### Crystals that contain silicon: calculated band gap and volume per atom

I ran mBEEF calculations in VASP for 13 crystals that contain silicon and collected their band gap and volume per atom in the table below.

\begin{tabular}{lrr}
\hline
crystal & band gap (eV) & volume per atom (Å³) \\
\hline
ZnSiO3 (R3c) & 4.6 & 8.41 \\
SiO2 (P4\_12\_12) & 6.3 & 14.78 \\
HfTi5Si4 (P4/m) & 0.0 & 15.41 \\
Zr2WSi2 (P4/mbm) & 0.0 & 16.73 \\
HfTiSi (P-62m) & 0.0 & 16.78 \\
Zr2NbSi2 (P4/mbm) & 0.0 & 17.49 \\
SiPbO4 (I-4) & 2.3 & 18.21 \\
ZnSiP2 (I-42d) & 1.9 & 18.87 \\
TiSiO4 (F-43m) & 4.6 & 20.16 \\
Si7Ge (R3m) & 1.0 & 20.18 \\
Zn2Si2As3P (C2) & 1.6 & 20.88 \\
SiGe (Pmma) & 0.8 & 21.10 \\
CdSiAs2 (I-42d) & 1.2 & 23.93 \\
\hline
\end{tabular}

There is no consistent pattern linking band gap to volume per atom among these entries. I find the largest volume per atom for CdSiAs2, 23.93 Å³, and the smallest volume per atom for ZnSiO3, 8.41 Å³.